# Computed Poisson's ratio, longitudinal speed of sound and Young's modulus of crystals that contain gallium

The table lists Poisson's ratio, longitudinal speed of sound and Young's modulus for 6 crystals that contain gallium, calculated at the HISS+SOC level with the unnamed code.

| crystal | Poisson's ratio | longitudinal speed of sound (km/s) | Young's modulus (GPa) |
|---|---|---|---|
| Ga4GeSb2Te (I-42m) | 0.23 | 4.441 | 93.48 |
| Al2Ga2GeSb2Te (C2) | 0.24 | 4.708 | 89.79 |
| LiGaSeS (I2_12_12_1) | 0.28 | 4.616 | 60.62 |
| Li2Ga2SeS3 (C2) | 0.28 | 4.962 | 63.49 |
| Li2Ga2Se3S (C2) | 0.29 | 4.325 | 57.15 |
| LiGaSe2 (I-42d) | 0.29 | 4.078 | 54.06 |

Among these crystals, Ga4GeSb2Te shows the highest Young's modulus and LiGaSe2 the lowest, with 93.48 GPa and 54.06 GPa. A higher Poisson's ratio tends to go with a lower Young's modulus. Crystals that contain sulfur (3 in total) average 60.42 GPa in Young's modulus, the others 79.11 GPa.